The table below lists the degree of spin polarisation near the Fermi level, density of states near the Fermi level and net spin moment per atom of 11 crystals that contain ruthenium, all calculated with PBE in SIESTA.

```
crystal                    degree of spin polarisation (%)  DOS within 0.2 eV of the Fermi level (states/eV per atom)  net moment per atom (μB)
Ca2RuO4 (I4/mmm)                                     10.99                                                        0.5                      0.04
CoRu3Si4 (Pm)                                         4.05                                                        0.6                      0.06
Al3CoCuRu (Amm2)                                      6.15                                                        0.4                      0.07
RbLaRu2O6 (P4/mmm)                                   10.29                                                        0.7                      0.08
TaRuPb2O6 (P4/mmm)                                   55.40                                                        0.3                      0.10
KScRu2O6 (Amm2)                                      19.72                                                        0.6                      0.17
RuBiO3 (cubic perovskite)                            46.85                                                        0.7                      0.21
RuBC (P-6m2)                                          6.74                                                        0.7                      0.32
Mn2Ru3 (Immm)                                         5.13                                                        1.1                      0.69
Co3Rh2Ru (P3m1)                                      13.50                                                        1.1                      0.86
Co3Ru (P-6m2)                                        32.46                                                        1.2                      1.16
```

In this set, no crystal has a density of states near the Fermi level above that of Co3Ru (1.2 states/eV per atom), and none has one below that of TaRuPb2O6 (0.3 states/eV per atom). If we order the crystals by net spin moment per atom, the density of states near the Fermi level mostly increases along the list as well. Not every pair follows this. Although TaRuPb2O6 has a larger net spin moment per atom than CoRu3Si4 (0.10 μB against 0.06 μB), its density of states near the Fermi level is lower (0.3 states/eV per atom against 0.6 states/eV per atom).